Crystals of space group P3m1: calculated volume per atom, density of states near the Fermi level and formation energy

The table lists the volume per atom, density of states near the Fermi level and formation energy of 7 crystals of space group P3m1, calculated with PBE in GPAW.

| crystal | volume per atom (Å³) | DOS within 0.2 eV of the Fermi level (states/eV per atom) | formation energy (eV/atom) |
|---|---|---|---|
| Mo2GeSn | 20.556 | 0.41 | 0.4306 |
| TaNbWC3 | 10.950 | 0.41 | -0.3709 |
| Ge3Pb2C3 | 17.584 | 0.20 | 0.4616 |
| Sr2GaIn2Pb | 31.560 | 0.53 | -0.4085 |
| K2Pb2CS | 29.254 | 0.83 | 0.2253 |
| Ga3CoCu | 14.668 | 0.30 | -0.2248 |
| Cs5Ag3 | 68.961 | 0.69 | 0.0854 |

Among these crystals, the density of states near the Fermi level is highest for K2Pb2CS (0.83 states/eV per atom) and lowest for Ge3Pb2C3 (0.20 states/eV per atom). A larger volume per atom mostly goes with a higher density of states near the Fermi level in this table. Ge3Pb2C3 has a larger volume per atom than TaNbWC3, 17.584 Å³ against 10.950 Å³. Its density of states near the Fermi level is nevertheless lower, 0.20 states/eV per atom against 0.41 states/eV per atom.